For 15 films with (001) faces that contain oxygen we calculated the surface energy, band gap and ionisation energy with r2SCAN, running VASP, and the results are summarised below.

```
crystal        crystal structure    film  surface energy (J/m²)  band gap (eV)  ionisation energy (eV)
Al2Ge2O7(001)               C2/c   9.1 Å                    1.4            4.1                   8.291
Ta2ZnO6(001)            P4_2/mnm   4.6 Å                    2.9            1.2                   8.187
CaMoO4(001)               I4_1/a   5.7 Å                    0.5            4.0                   7.673
HfO2(001)                   Pbca  15.2 Å                    1.9            4.2                   7.567
Ge2SnO6(001)                C2/c  10.6 Å                    1.5            1.8                   7.506
LiNbO3(001)                 C2/c   4.9 Å                    1.7            3.4                   6.566
SnO2(001)                  Fd-3m   9.0 Å                    1.0            1.6                   6.524
TaFeO4(001)               P2_1/c  10.2 Å                    1.3            1.0                   6.378
TaNO(001)                   C2/m   6.4 Å                    1.2            2.3                   6.248
CaTiO3(001)                 Pnma   5.3 Å                    1.1            3.4                   6.238
SrZrO3(001)                 Pnma   5.8 Å                    1.2            3.9                   5.568
BaTeO3(001)               P2_1/m  20.3 Å                    0.2            3.1                   5.309
Na2Be2O3(001)             P2_1/c   9.8 Å                    0.9            3.7                   4.915
ScTaO4(001)                 P2_1  15.4 Å                    1.9            3.7                   4.615
BaO(001)               rock salt   8.2 Å                    0.4            2.4                   3.189
```

The values give no clear sign that band gap and ionisation energy are connected in this set. Splitting the table, the 4 crystals that contain tantalum give a mean band gap of 2.0 eV, the remainder 3.2 eV.